# Longitudinal speed of sound and effective electron mass of crystals of space group I-4

The values in the following table are the longitudinal speed of sound and effective electron mass of 9 crystals of space group I-4. I obtained them from LDA calculations carried out in CP2K.

```
crystal     longitudinal speed of sound (km/s)  electron mass (mₑ)
Ga4SbAsP2                                5.240               0.063
AlGaAg2Se4                               4.127               0.075
ZnAlGaSe4                                4.162               0.152
AlGaAg2S4                                4.937               0.167
Zn2GaPN4                                 7.822               0.328
AlGaCdTe4                                3.313               0.475
BSbO4                                    3.986               0.574
BPO4                                     7.085               0.661
BPS4                                     5.754               1.426
```

Of the crystals listed, BPS4 has the largest effective electron mass, 1.426 mₑ, and Ga4SbAsP2 the smallest, 0.063 mₑ. Sorting the crystals by longitudinal speed of sound brings no clear order into their effective electron mass.